**Calculated densities of states near the Fermi level for crystals that contain gold**

The table below lists the densities of states near the Fermi level of 10 crystals that contain gold, calculated with r2SCAN+D3(BJ) in VASP 6.6.1. I should mention that the geometries were relaxed with PBEsol before these calculations were done. The mean atomic mass needs no calculation of this kind, since it follows from the formula of each crystal.

<table>
<tr><th>crystal</th><th>structure</th><th>DOS within 0.2 eV of the Fermi level (states/eV per atom)</th><th>mean atomic mass (u)</th></tr>
<tr><td>NdAlAu</td><td>P6_3/mmc</td><td>1.65</td><td>123</td></tr>
<tr><td>In2AuSb2</td><td>P-1</td><td>0.34</td><td>134</td></tr>
<tr><td>CuAu2Sn</td><td>P2_1/m</td><td>0.27</td><td>144</td></tr>
<tr><td>AgAu2Sn</td><td>R3m</td><td>0.24</td><td>155</td></tr>
<tr><td>AgAu2Sn</td><td>Cmcm</td><td>0.27</td><td>155</td></tr>
<tr><td>Au8S</td><td>F-43m</td><td>0.14</td><td>179</td></tr>
<tr><td>Au8S</td><td>Immm</td><td>0.29</td><td>179</td></tr>
<tr><td>NdAuPb</td><td>P6_3/mmc</td><td>1.77</td><td>183</td></tr>
<tr><td>NdAuPb</td><td>P-3m1</td><td>1.34</td><td>183</td></tr>
<tr><td>AuBi3</td><td>P4/mmm</td><td>0.44</td><td>206</td></tr>
</table>

Comparing the density of states near the Fermi level with the mean atomic mass, there is no clear relation between them for this set of crystals.